This table gives the band gaps of 18 crystals of space group P3m1. The figures were calculated, using HSE06@PBE within GPAW. We take the structures as relaxed with PBEsol, a separate method from the one behind the tabulated values. The mean atomic mass is simply read off from the formula of each crystal, not obtained from the calculations.

| crystal | mean atomic mass (u) | band gap (eV) |
|---|---|---|
| Zn2HgTe3 | 119.0 | 1.105 |
| ZnPb2Se3 | 119.4 | 1.054 |
| NaSbTe2 | 100.0 | 0.678 |
| MgCd3O4 | 53.2 | 1.400 |
| Zn5CdO6 | 44.6 | 1.780 |
| Mg4SiGeO8 | 23.3 | 5.824 |
| B8PN7 | 13.5 | 4.294 |
| Ba3Sr2Ta2Nb2O15 | 57.3 | 4.965 |
| AlIn4BN6 | 48.4 | 1.099 |
| Mg7CdTe2S6 | 45.6 | 1.539 |
| Mg6SeS5 | 32.1 | 3.716 |
| Al4GaInP6 | 39.9 | 1.841 |
| Be2Cd2TeSe3 | 75.9 | 2.027 |
| Ga2InAsP2 | 65.2 | 1.380 |
| YAuSO | 83.5 | 1.189 |
| Mg5Cd3S8 | 44.7 | 2.768 |
| Ga7InP8 | 53.2 | 1.703 |
| SrSnCO | 58.6 | 1.271 |

There is a tendency, rather than a strict rule, for a higher mean atomic mass to accompany a smaller band gap. Compare Ba3Sr2Ta2Nb2O15 with Zn5CdO6. The mean atomic mass is 57.3 u for Ba3Sr2Ta2Nb2O15 and 44.6 u for Zn5CdO6, so Ba3Sr2Ta2Nb2O15 has the higher mean atomic mass, but its band gap is larger: 4.965 eV against 1.780 eV. The largest band gap in the table belongs to Mg4SiGeO8, at 5.824 eV, and the smallest to NaSbTe2, at 0.678 eV. Some of these crystals exist only on paper, and calculations of this kind do not show whether all of them can be made.